### Table of maximum gap near the Fermi level and defect formation energy for calcium vacancies

The table lists the maximum gap near the Fermi level and defect formation energy of 8 calcium vacancies, calculated with PBEsol in Quantum ESPRESSO 7.5.

| crystal | crystal structure | defect | max. gap near the Fermi level (eV) | defect formation energy (eV) |
|---|---|---|---|---|
| CaZn2P2 | C2/m | Ca vacancy, +1.5% biaxial strain in the (10-10) plane, cell of 29 atoms | 0.66 | 4.34 |
| Ca6SeSO4 | P-3m1 | Ca vacancy (next to 3 O and 3 S), cell of 35 atoms | 1.43 | 5.44 |
| SrCaTi2O6 | I-42m | Ca vacancy, cell of 39 atoms | 2.21 | 8.87 |
| Ca2IN | R-3m | Ca vacancy, cell of 27 atoms | 2.26 | 5.15 |
| CaPbF4 | R-3m | Ca vacancy, −1% biaxial strain in the (0001) plane, cell of 23 atoms | 3.45 | 9.94 |
| CaMg4O5 | R-3m | Ca vacancy, cell of 39 atoms | 4.28 | 7.77 |
| CaHfO2F2 | R3m | Ca vacancy, cell of 23 atoms | 4.58 | 10.49 |
| CsCaF3 | cubic perovskite | Ca vacancy, cell of 34 atoms | 7.06 | 13.70 |

The defect formation energy ranges from 4.34 eV for the Ca vacancy in CaZn2P2 to 13.70 eV for the Ca vacancy in CsCaF3. In most cases, a crystal whose defect formation energy is higher also has a larger maximum gap near the Fermi level. An exception: the Ca vacancy in Ca6SeSO4, with a higher defect formation energy than the Ca vacancy in Ca2IN (5.44 eV against 5.15 eV), has a maximum gap near the Fermi level of 1.43 eV, which is smaller than the 2.26 eV of the Ca vacancy in Ca2IN. Of the crystals in the table, 3 contain fluorine. Their mean defect formation energy is 11.38 eV, against 6.31 eV for the remaining ones. Convention: neutral defects, with energies for atoms exchanged with the pure elements.